### Scandium-doped crystals, with calculated distance to the site's neighbours and substitution energy

This table gives the distance to the site's neighbours and substitution energy of 11 scandium-doped crystals. The values come from r2SCAN+rVV10 calculations run in the unnamed plane-wave code.

\begin{tabular}{lrrrr}
\hline
crystal & crystal structure & defect & mean distance to neighbours (Å) & substitution energy (eV) \\
\hline
BaSr2Ti3O9 & P-3m1 & Sc-doped, cell of 30 atoms & 2.06 & 1.732 \\
LiTaO3 & R3c & Sc-doped, cell of 40 atoms & 2.14 & 0.018 \\
TiSiC2 & R3m & Sc-doped, −1\% biaxial strain in the (0001) plane, cell of 64 atoms & 2.14 & 1.863 \\
CaWO4 & I4\_1/a & Sc-doped, cell of 48 atoms & 2.26 & 1.017 \\
ZrTa2C3 & P-3m1 & Sc-doped, cell of 24 atoms & 2.32 & -0.100 \\
Cu2ZnSnS4 & I-4 & Sc-doped, cell of 32 atoms & 2.44 & -3.099 \\
ZnS & P6\_3mc & Sc-doped, cell of 32 atoms & 2.47 & -0.482 \\
Mg2InAgTe4 & I-42m & Sc-doped, cell of 40 atoms & 2.78 & -1.713 \\
ZnTe & zinc blende & Sc-doped, cell of 32 atoms & 2.81 & -0.158 \\
Zr2TiWTe8 & P-1 & Sc-doped, cell of 36 atoms & 2.86 & -0.397 \\
Ge2BiSbTe5 & R3m & Sc-doped, cell of 36 atoms & 2.96 & -2.809 \\
\hline
\end{tabular}

Sc-doped Ge2BiSbTe5 has the largest distance to the site's neighbours, with 2.96 Å. Sc-doped BaSr2Ti3O9 has the smallest, with 2.06 Å. The distance to the site's neighbours mostly falls as the substitution energy rises. Crystals with a higher substitution energy usually show a smaller distance to the site's neighbours. Against the trend, the distance to the site's neighbours of Sc-doped Zr2TiWTe8 is larger than that of Sc-doped Cu2ZnSnS4, at 2.86 Å against 2.44 Å. This holds although the substitution energy of Sc-doped Zr2TiWTe8 is higher, at -0.397 eV against -3.099 eV. The mean distance to the site's neighbours is 2.85 Å for the 4 crystals that contain tellurium. It is 2.26 Å for the remaining crystals.